Calculated surface energy and mean nearest-neighbour distance of films with (10-10) faces

Here are 12 films with (10-10) faces with their surface energy and mean nearest-neighbour distance. Every value comes from a PBEsol calculation run in Quantum ESPRESSO 7.5.

```
crystal,crystal structure,film,surface energy (J/m²),mean nearest-neighbour distance (Å)
SiO2(10-10),P3_121,10.0 Å,2.01,1.60
MgZnO2(10-10),R-3m,3.5 Å,1.58,1.98
HfTiN2(10-10),P-3m1,6.2 Å,2.92,2.02
Zr2NbN3(10-10),P-3m1,5.5 Å,2.66,2.08
TaMoN2(10-10),P-3m1,5.0 Å,2.19,2.11
NbN(10-10),NiAs type,10.2 Å,2.59,2.15
AlCu(10-10),R-3m,7.1 Å,1.12,2.47
Al3Cu(10-10),P-3m1,4.8 Å,0.76,2.55
MnSb(10-10),NiAs type,6.9 Å,1.03,2.66
CaAgP(10-10),P-62m,18.0 Å,1.12,2.69
BaCl2(10-10),P-62m,13.9 Å,0.29,3.04
La(10-10),hcp,9.5 Å,0.85,3.56
```

Here mean nearest-neighbour distance and surface energy pull in opposite directions. Where the mean nearest-neighbour distance is larger, the surface energy is usually lower. Compare Zr2NbN3(10-10) with SiO2(10-10). Zr2NbN3(10-10) has a larger mean nearest-neighbour distance, 2.08 Å against 1.60 Å, and still its surface energy, at 2.66 J/m², is higher than that of SiO2(10-10), at 2.01 J/m². The 4 crystals that contain nitrogen have a mean surface energy of 2.59 J/m², compared with 1.09 J/m² for the rest.